## The density of states near the Fermi level and work function of films that contain gold

The table lists 14 films that contain gold with their density of states near the Fermi level and work function. All values were calculated with PBEsol in SIESTA. The crystal structures were relaxed beforehand with another method, PBE.

| crystal | crystal structure | film | DOS within 0.2 eV of the Fermi level (states/eV per atom) | work function (eV) |
|---|---|---|---|---|
| NiAu(10-10) | R-3m | 6.5 Å | 1.600 | 5.058 |
| AgAu(10-11) | R-3m | 5.0 Å | 0.280 | 5.078 |
| Al3TlAu4(100) | – | 13 Å, Tl at the surface | 0.378 | 3.792 |
| LuInAu2(110) | Heusler | 4.9 Å | 0.587 | 3.951 |
| InCuAuSb(11-20) | P3m1 | 4.3 Å | 0.685 | 4.327 |
| TiAu3(100) | I4/mmm | 6.4 Å | 0.798 | 4.846 |
| CuAu4(10-11) | R-3m | 5.0 Å | 0.319 | 5.328 |
| Co2Ni2AuPt(001) | – | 13 Å, Au at the surface | 1.311 | 4.937 |
| AuMo6(111) | – | 13 Å, Au at the surface | 0.699 | 4.392 |
| In4Au(110) | Ccce | 5.7 Å | 0.569 | 4.016 |
| Hf4CuAuPt2(110) | – | 9 Å, Au at the surface | 0.859 | 3.766 |
| CoCuAuPt(110) | Pmm2 | 4.4 Å | 1.080 | 5.180 |
| AlAu(100) | – | 13 Å, Al at the surface | 0.274 | 4.214 |
| CuAuSn8(010) | C222 | 12.2 Å | 0.504 | 3.997 |

In this table, the work function and the density of states near the Fermi level show no clear relation.